## Crystals of four elements: minimum direct gap, density and mean nearest-neighbour distance

Calculated values of minimum direct gap, density and mean nearest-neighbour distance for 13 crystals of four elements follow. Method: r2SCAN, program: VASP. Mean atomic mass needs no calculation. The formula fixes it.

| crystal | structure | minimum direct gap (eV) | density (g/cm³) | mean nearest-neighbour distance (Å) | mean atomic mass (u) |
|---|---|---|---|---|---|
| ScTaPb2O6 | Fm-3m | 3.1 | 9.117 | 2.170 | 73.63 |
| KGe2BiO6 | I-42m | 1.6 | 7.420 | 2.032 | 48.93 |
| HgSnH2O4 | Pmc2_1 | 0.7 | 7.214 | 1.439 | 48.16 |
| MgIn2SnO6 | P-6m2 | 0.6 | 6.151 | 2.027 | 46.86 |
| Cd3HgSe2S2 | P3m1 | 0.6 | 5.771 | 2.592 | 94.99 |
| Sr2TiSnO6 | I4/m | 3.5 | 5.755 | 2.103 | 43.78 |
| Ba3Sr5Ti8O24 | P4/mmm | 2.2 | 5.466 | 2.126 | 40.43 |
| K3TaNb2O9 | P4/mmm | 2.4 | 5.447 | 2.163 | 41.87 |
| MgAg2GeSe4 | I-42m | 0.6 | 5.049 | 2.475 | 78.57 |
| Mg3Zn3Cd2Se8 | Cmm2 | 2.1 | 4.589 | 2.521 | 70.35 |
| ZnAlGaO4 | I-4 | 3.5 | 4.311 | 1.810 | 32.30 |
| Mg2SiGeN4 | Pc | 4.3 | 3.826 | 1.838 | 25.67 |
| LiHC2O2 | P-1 | 3.7 | 1.829 | 1.318 | 10.66 |

A larger minimum direct gap tends to go with a lower mean atomic mass in this set. The trend breaks for ScTaPb2O6 and MgIn2SnO6. Although the minimum direct gap of ScTaPb2O6 is larger, at 3.1 eV against 0.6 eV, its mean atomic mass of 73.63 u is higher than the 46.86 u of MgIn2SnO6. The 3 crystals that contain selenium have a mean minimum direct gap of 1.1 eV, the others one of 2.6 eV.